Computed elastic constant C44, transverse speed of sound, volume per atom and shear modulus for crystals of two elements

For 13 crystals of two elements, we calculated the elastic constant C44, transverse speed of sound, volume per atom and shear modulus with SevenNet-l3i5, using SevenNet 0.13.0. The results are collected in the table below.

| crystal | structure | C44 (GPa) | transverse speed of sound (km/s) | volume per atom (Å³) | shear modulus (GPa) |
|---|---|---|---|---|---|
| PtS | rock salt | 21.75 | 1.1 | 16.57 | 13.6 |
| Ga2Ir | P4/mmm | 21.30 | 1.6 | 17.63 | 26.6 |
| InPt3 | Cu3Au type | 59.86 | 1.7 | 16.66 | 50.2 |
| Ti2Al3 | R-3m | 16.92 | 1.9 | 16.86 | 12.2 |
| YSe | rock salt | 7.34 | 2.0 | 24.19 | 23.0 |
| NiAs3 | Im-3 | 26.48 | 2.3 | 18.39 | 34.3 |
| Co2Cu3 | R-3m | 40.74 | 2.3 | 11.51 | 48.0 |
| CoPd3 | Cu3Au type | 103.72 | 2.5 | 14.53 | 68.2 |
| Ni2Pd | P-3m1 | 54.02 | 2.6 | 12.67 | 64.2 |
| Co2Cu | I4/mmm | 113.90 | 2.8 | 11.40 | 67.6 |
| HfN | rock salt | 91.47 | 2.9 | 11.67 | 117.9 |
| BP | zinc blende | 68.56 | 4.3 | 11.74 | 54.5 |
| TiB2 | P6/mmm | 183.76 | 6.3 | 8.58 | 179.8 |

A larger volume per atom is mostly accompanied by a lower elastic constant C44 in this set, though not in every case. Compared with Co2Cu3, CoPd3 has a larger volume per atom (14.53 Å³ versus 11.51 Å³) but an elastic constant C44 that is higher (103.72 GPa versus 40.74 GPa), contrary to the general tendency. The largest volume per atom in the table belongs to YSe (24.19 Å³), and the smallest to TiB2 (8.58 Å³).